The table summarizes PET-MAD-S 1.6+D3(BJ) results from UPET for the formation energy, density and volume per atom of 15 crystals of space group Cm. Note on the columns: the mean atomic mass is derived from the formula, not from the calculations.

\begin{tabular}{lrrrr}
\hline
crystal & mean atomic mass (u) & formation energy (eV/atom) & density (g/cm³) & volume per atom (Å³) \\
\hline
Sc2Al3GaN6 & 27 & -1.5294 & 4.789 & 9.38 \\
YAlGaN3 & 38 & -1.3963 & 4.966 & 12.69 \\
Al3GaIn2N6 & 39 & -0.9567 & 5.346 & 12.02 \\
Al2GaBN4 & 24 & -0.9280 & 4.245 & 9.32 \\
W2SeS3 & 90 & -0.9203 & 8.122 & 18.50 \\
AlIn7S8 & 68 & -0.7995 & 4.392 & 25.69 \\
YGa4InN6 & 47 & -0.7910 & 6.133 & 12.78 \\
AlIn7Se8 & 91 & -0.6842 & 5.276 & 28.77 \\
AlIn7Te8 & 116 & -0.4594 & 5.512 & 34.86 \\
W4Te3Se5 & 126 & -0.4015 & 9.262 & 22.60 \\
Al2B3P5 & 24 & -0.3691 & 2.764 & 14.49 \\
In2BiSbTe6 & 133 & -0.3193 & 6.859 & 32.10 \\
Sb4Te3S3 & 97 & -0.2400 & 5.545 & 28.93 \\
Bi2Sb2Te5Se & 138 & -0.2370 & 6.941 & 32.98 \\
BiAs3Te5Se & 115 & -0.0610 & 6.483 & 29.47 \\
\hline
\end{tabular}

The formation energy and the volume per atom tend to rise together, with a higher formation energy generally accompanied by a larger volume per atom. Still, there are departures from the trend, such as Sb4Te3S3 and AlIn7Te8. Here Sb4Te3S3 has the higher formation energy, at -0.2400 eV/atom against -0.4594 eV/atom, while its volume per atom is smaller, at 28.93 Å³ against 34.86 Å³. Among these crystals, BiAs3Te5Se has the highest formation energy at -0.0610 eV/atom, while Sc2Al3GaN6 has the lowest at -1.5294 eV/atom.